## How single layers compare in band gap, electron affinity and ionisation energy

The table below lists the band gap, electron affinity and ionisation energy of 7 single layers, all calculated with HSE06 in Quantum ESPRESSO. Before these calculations, the crystal structures were relaxed with r2SCAN+D3(BJ).

| crystal | band gap (eV) | electron affinity (eV) | ionisation energy (eV) |
|---|---|---|---|
| ScAlCl6 | 5.39 | 3.6 | 9.0 |
| BeCl2 | 7.34 | 1.2 | 8.5 |
| ZrNCl | 2.91 | 4.5 | 7.4 |
| ZrS2 | 2.03 | 5.1 | 7.1 |
| MoS2 | 2.25 | 4.2 | 6.4 |
| SiP | 2.65 | 3.6 | 6.3 |
| TiS3 | 1.12 | 4.7 | 5.8 |

TiS3 has the lowest ionisation energy in the set, 5.8 eV, while that of ScAlCl6 is the highest, at 9.0 eV. Sorting the table by band gap reveals a broad trend: crystals with a larger band gap mostly have a higher ionisation energy too. The rule does not hold for every pair. SiP has a larger band gap than ZrS2 (2.65 eV against 2.03 eV), yet a lower ionisation energy (6.3 eV against 7.1 eV). Among the 3 crystals that contain chlorine, the mean ionisation energy is 8.3 eV, compared with 6.4 eV among the others.